Table of effective electron mass and minimum direct gap for crystals that contain oxygen

For 8 crystals that contain oxygen, the effective electron mass and minimum direct gap were calculated with PBE using GPAW, and the results are given below. The geometries are those obtained from an earlier relaxation with PBEsol.

```
crystal	structure	electron mass (mₑ)	minimum direct gap (eV)
Bi2SeO2	I4/mmm	0.17	1.52
Zn3CdSiSnO8	R3m	0.23	1.16
SiGeSn2O8	P2/m	0.23	1.51
Mg2ZrHfO6	P4/mmm	0.24	1.11
YTaGe2O6	Fm-3m	0.29	1.36
BaSrHfTiO6	F-43m	0.62	2.54
CsLiTaNbO6	R3m	1.03	2.77
AlCoO3	R-3	1.76	1.33
```

When the crystals are ordered by effective electron mass, the values of the minimum direct gap show no clear trend. Among the listed crystals, the effective electron mass of AlCoO3 is largest and that of Bi2SeO2 is smallest, with 1.76 mₑ and 0.17 mₑ respectively.